**Films with (010) faces, calculated minimum direct gap and ionisation energy**

This table gives 16 films with (010) faces with their minimum direct gap and ionisation energy, calculated in SIESTA 5.4.2 with AM05. All structures had been relaxed with PBEsol before these calculations.

| crystal | crystal structure | film | minimum direct gap (eV) | ionisation energy (eV) |
|---|---|---|---|---|
| TiPdSi2(010) | Pmc2_1 | 4.8 Å | 0.2 | 4.6 |
| In3SbP2(010) | Imm2 | 12.9 Å | 0.6 | 4.5 |
| SrCaCd4Sb4(010) | C2/m | 9.4 Å | 0.9 | 3.8 |
| SnPb2TeSe2(010) | Imm2 | 6.2 Å | 1.0 | 4.2 |
| SiGe(010) | C2/c | 11.8 Å, H-capped | 1.0 | 4.3 |
| AlGaIn3P5(010) | Cm | 8.1 Å | 1.3 | 5.2 |
| Ge2PNO(010) | Cc | 12.4 Å | 1.4 | 5.5 |
| CdHg2Te3(010) | Imm2 | 6.9 Å | 1.4 | 5.0 |
| MgSnO2(010) | P2_1/m | 3.5 Å | 1.7 | 4.4 |
| SiSn(010) | Cm | 4.2 Å, H-capped | 1.9 | 4.8 |
| BaAg2SnSe4(010) | I222 | 3.7 Å | 2.1 | 5.5 |
| VTlO3(010) | Pbcm | 21.9 Å | 2.7 | 6.7 |
| TaNbO5(010) | Cm | 7.7 Å | 2.7 | 6.2 |
| TaAlO4(010) | Pbcn | 11.3 Å | 3.3 | 6.9 |
| MgSiN2(010) | Pna2_1 | 12.9 Å | 3.4 | 5.3 |
| ZrO2(010) | Pnma | 3.4 Å | 4.4 | 7.0 |

- Of all entries, ZrO2(010) has the highest ionisation energy, 7.0 eV, and SrCaCd4Sb4(010) the lowest ionisation energy, 3.8 eV.
- Crystals with a higher ionisation energy mostly have a larger minimum direct gap, with some exceptions.
- One exception: the ionisation energy of TiPdSi2(010) is higher than that of SnPb2TeSe2(010), 4.6 eV against 4.2 eV, yet its minimum direct gap, 0.2 eV, is smaller than 1.0 eV.
- Ionisation energy averages 6.1 eV over the 6 crystals that contain oxygen and 4.7 eV over the remaining ones.